# Table of change in volume per atom, distance to the site's neighbours and substitution energy for scandium-doped crystals that contain selenium

For 11 scandium-doped crystals that contain selenium, the change in volume per atom, distance to the site's neighbours and substitution energy were calculated with PBE+D3(BJ) using VASP 6.6.1. The results are collected in the following table.

| crystal | crystal structure | defect | change in volume (%) | mean distance to neighbours (Å) | substitution energy (eV) |
|---|---|---|---|---|---|
| TaNbSe2S2 | P-6m2 | Sc-doped, cell of 24 atoms | 1.60 | 2.558 | -0.411 |
| HfSe2 | CdI2 type | Sc-doped, −1.5% biaxial strain in the (0001) plane, cell of 27 atoms | -0.96 | 2.671 | -0.082 |
| ZrSe2 | CdI2 type | Sc-doped, cell of 27 atoms | -0.92 | 2.689 | -0.023 |
| Mo2Se3S | P3m1 | Sc-doped, cell of 24 atoms | 1.61 | 2.591 | 0.340 |
| TaWSe2S2 | P-6m2 | Sc-doped, cell of 24 atoms | 1.49 | 2.614 | -0.418 |
| TiMoSe4 | P-6m2 | Sc-doped, cell of 24 atoms | 2.46 | 2.634 | -0.208 |
| TaNbSeS3 | P3m1 | Sc-doped, cell of 24 atoms | 1.42 | 2.542 | -0.485 |
| W2Mo2Se5S3 | P3m1 | Sc-doped, cell of 36 atoms | 1.34 | 2.599 | -0.151 |
| TiSe2 | CdI2 type | Sc-doped, −3.6% biaxial strain in the (0001) plane, cell of 27 atoms | 0.37 | 2.590 | -0.167 |
| ZrHfTiSe6 | P3m1 | Sc-doped, cell of 36 atoms | -0.34 | 2.663 | -0.069 |
| TaMoSe2S2 | P3m1 | Sc-doped, cell of 24 atoms | 1.38 | 2.577 | -0.445 |

Ordering the crystals by distance to the site's neighbours shows that the substitution energy mostly follows. Those with a larger distance to the site's neighbours usually have a higher substitution energy. The trend does not hold for all pairs. The distance to the site's neighbours of Sc-doped HfSe2 is larger than that of Sc-doped Mo2Se3S (2.671 Å against 2.591 Å), but its substitution energy is lower (-0.082 eV against 0.340 eV).

The 4 crystals that contain tantalum have a mean substitution energy of -0.440 eV, compared with -0.051 eV for the remaining ones. The crystals Sc-doped Mo2Se3S and Sc-doped TaNbSeS3 mark the two ends of the range in substitution energy, with 0.340 eV and -0.485 eV, respectively. Although the distance to the site's neighbours of Sc-doped Mo2Se3S (2.591 Å) is close to that of Sc-doped TiSe2 (2.590 Å), the two differ clearly in substitution energy, with 0.340 eV against -0.167 eV.